# Computed band gaps of crystals of space group C2/m that contain oxygen

For 11 crystals of space group C2/m that contain oxygen, we calculated the band gaps with r2SCAN in Quantum ESPRESSO 7.5, and the results are collected below. Before these calculations, all structures had been relaxed using PBEsol. The mean atomic mass depends only on the formula, so it is not an outcome of the calculations.

| crystal | band gap (eV) | mean atomic mass (u) |
|---|---|---|
| Mo2S3O3 | 0.00 | 42.0 |
| NaNiO2 | 0.24 | 28.4 |
| Ti3SiO8 | 1.99 | 25.0 |
| HfTi3O8 | 2.50 | 37.5 |
| ZrTiO4 | 3.32 | 33.8 |
| TiO2 | 3.35 | 26.6 |
| Ba2LaNbO6 | 3.62 | 60.2 |
| Zr3HfO8 | 4.21 | 48.3 |
| Ba2CaB2O6 | 4.82 | 39.3 |
| K2WO4 | 5.04 | 46.6 |
| Sc2Si2O7 | 5.12 | 23.5 |

Set against each other, the band gap and the mean atomic mass of these crystals show no clear connection.